### Values of maximum zone-centre phonon frequency without LO shift, shear modulus and bulk modulus for crystals of three elements

Here you'll find 14 crystals of three elements. For each, the maximum zone-centre phonon frequency without LO shift, shear modulus and bulk modulus were calculated with LDA in CP2K.

```
crystal   structure  max. phonon at Γ, no LO shift (cm⁻¹)  shear modulus (GPa)  bulk modulus (GPa)
Sc2Te2Se       R-3m                                250.19                   25                  36
InBiSe3        C2/m                                193.84                   19                  41
Mo4Te7Se       P3m1                                315.18                   33                  45
Ge4TeSe3        R3m                                153.37                   33                  50
Al4Sb3As        R3m                                367.53                   34                  60
MgHgS2          R3m                                341.64                   17                  61
In6As5P        P3m1                                316.90                   28                  61
SiGe2Pb        P3m1                                366.81                   39                  62
Al2SbAs        P3m1                                361.61                   35                  63
GaInS3          R32                                360.09                   29                  92
ZrGeTe       P4/nmm                                242.11                   57                  99
ScAlO3          R3c                                715.43                  109                 195
Si2SnC3       I-4m2                                814.30                  156                 198
Cr3AlN        Pm-3m                                700.91                  126                 279
```

In most cases, the crystals with a higher bulk modulus also show a higher maximum zone-centre phonon frequency without LO shift. ZrGeTe and Al4Sb3As go against the trend. With 99 GPa against 60 GPa, ZrGeTe has the higher bulk modulus, yet its maximum zone-centre phonon frequency without LO shift of 242.11 cm⁻¹ is lower than the 367.53 cm⁻¹ of Al4Sb3As.